The table lists density and minimum optical phonon frequency for 18 crystals of space group P4/nmm, all calculated with r2SCAN in VASP 6.6.1.

| crystal | density (g/cm³) | min. optical phonon at Γ (cm⁻¹) |
|---|---|---|
| WO3 | 6.869 | −156.0 |
| WS3 | 3.855 | −114.9 |
| SnClF | 4.876 | −88.2 |
| LaSCl | 4.151 | −49.0 |
| SiSnSe | 5.517 | −35.8 |
| RbCdSb | 5.118 | 35.5 |
| ThBi2 | 11.160 | 40.4 |
| BaCdSbF | 6.219 | 49.5 |
| BaCdPF | 5.531 | 57.2 |
| RbCdP | 4.573 | 71.2 |
| BaClF | 4.551 | 82.5 |
| KCdP | 3.913 | 88.0 |
| LaRuSi | 6.876 | 98.2 |
| MgCuP | 4.410 | 100.2 |
| ScAg | 6.228 | 104.3 |
| KMgP | 2.101 | 108.5 |
| ZrAg | 8.262 | 125.0 |
| MoSiAs | 7.163 | 125.5 |

Plotted against each other, minimum optical phonon frequency and density scatter without a clear trend in this set. The 5 crystals that contain phosphorus have a mean density of 4.106 g/cm³, against 6.219 g/cm³ for the rest. The highest density in the table belongs to ThBi2 (11.160 g/cm³), the lowest density to KMgP (2.101 g/cm³). In this table, a minus sign on a phonon frequency means that the frequency is imaginary, and with such a mode the structure cannot be stable in its present form.